Computed distance to the site's neighbours and substitution energy for antimony-doped crystals

Each of the 17 antimony-doped crystals in the table was calculated with PET-OMat-S using UPET, and the columns give their distance to the site's neighbours and substitution energy.

| crystal | crystal structure | defect | mean distance to neighbours (Å) | substitution energy (eV) |
|---|---|---|---|---|
| GaN | wurtzite | Sb-doped, cell of 36 atoms | 2.206 | 4.2 |
| LaAu2Si2 | I4/mmm | Sb-doped, −1% biaxial strain in the (001) plane, cell of 25 atoms | 2.789 | 0.6 |
| Zn3HgS4 | P-4m2 | Sb-doped, +1.2% biaxial strain in the (001) plane, cell of 32 atoms | 2.674 | 1.3 |
| Pt3SiGe | Cmcm | Sb-doped, cell of 30 atoms | 2.687 | 0.6 |
| MnCo2Si | Heusler | Sb-doped, cell of 32 atoms | 2.538 | 1.9 |
| TiVTe4 | – | Sb-doped, sheet, cell of 36 atoms | 2.783 | 1.1 |
| Bi2Te3 | – | Sb-doped, sheet, cell of 35 atoms | 3.173 | 1.1 |
| Si3GeSn2N8 | Pm | Sb-doped, cell of 28 atoms | 2.010 | 1.4 |
| SiGe | P-6m2 | Sb-doped, cell of 32 atoms | 2.611 | 0.8 |
| Be2SiGeP4 | I-4 | Sb-doped, cell of 32 atoms | 2.448 | 1.4 |
| ZnS | R3m | Sb-doped, cell of 30 atoms | 2.558 | 3.1 |
| Se | P3_121 | Sb-doped, −0.8% biaxial strain in the (0001) plane, cell of 27 atoms | 2.699 | 0.1 |
| KZn2BBr2O3 | R32 | Sb-doped, cell of 63 atoms | 2.069 | 2.3 |
| GaTe | – | Sb-doped, sheet, cell of 36 atoms | 2.648 | 1.0 |
| Si2Ge | P3m1 | Sb-doped, cell of 36 atoms | 2.593 | 0.9 |
| SiSn3O8 | Cmmm | Sb-doped, cell of 24 atoms | 2.061 | 1.5 |
| MgZnO2 | P4/mmm | Sb-doped, cell of 32 atoms | 2.317 | 6.5 |

The substitution energy and the distance to the site's neighbours run roughly against each other: a higher substitution energy usually comes with a smaller distance to the site's neighbours. Sb-doped ZnS and Sb-doped Si3GeSn2N8 go against this trend. Sb-doped ZnS has the higher substitution energy of the two (3.1 eV against 1.4 eV), yet its distance to the site's neighbours, 2.558 Å, is larger than that of Sb-doped Si3GeSn2N8, 2.010 Å. The substitution energy ranges from 0.1 eV for Sb-doped Se to 6.5 eV for Sb-doped MgZnO2. The defect energies refer to atoms exchanged with the pure elements, and the defects themselves are neutral.